This table holds calculated density, density of states near the Fermi level and volume per atom for 9 crystals that contain silver. The calculations used LDA as implemented in VASP. Unlike the other columns, the mean atomic mass follows directly from the formula.

| crystal | structure | mean atomic mass (u) | density (g/cm³) | DOS within 0.2 eV of the Fermi level (states/eV per atom) | volume per atom (Å³) |
|---|---|---|---|---|---|
| TaAlAgRu | F-43m | 104.22 | 11.4 | 0.933 | 15.2 |
| AgMo | WC type | 101.91 | 10.9 | 0.730 | 15.5 |
| TaAlNiAg | F-43m | 93.62 | 10.7 | 0.525 | 14.5 |
| In2Ag | I4/mcm | 112.50 | 8.9 | 0.378 | 21.0 |
| Ag3Bi | P-6m2 | 133.15 | 11.2 | 0.369 | 19.7 |
| Al3CuAg | Cm | 50.47 | 5.7 | 0.304 | 14.8 |
| Ag3Sn | Pmmn | 110.58 | 10.5 | 0.271 | 17.6 |
| Ag3Au3Sn2 | Pmm2 | 143.99 | 13.4 | 0.268 | 17.8 |
| Li2AgPb | F-43m | 82.24 | 7.8 | 0.256 | 17.4 |

A higher mean atomic mass mostly goes with a larger volume per atom in this table. TaAlAgRu runs against this: its mean atomic mass is higher than that of Li2AgPb (104.22 u against 82.24 u), yet its volume per atom is smaller (15.2 Å³ against 17.4 Å³). Ag3Au3Sn2 compared with In2Ag is an exception too. Although the mean atomic mass of Ag3Au3Sn2 is higher (143.99 u against 112.50 u), its volume per atom is smaller: 17.8 Å³ against 21.0 Å³. Of the listed crystals, 3 contain aluminium. Their mean volume per atom is 14.8 Å³, against 18.2 Å³ for the remainder. As a rule LDA gives slightly smaller volumes than experiment, hence slightly higher densities.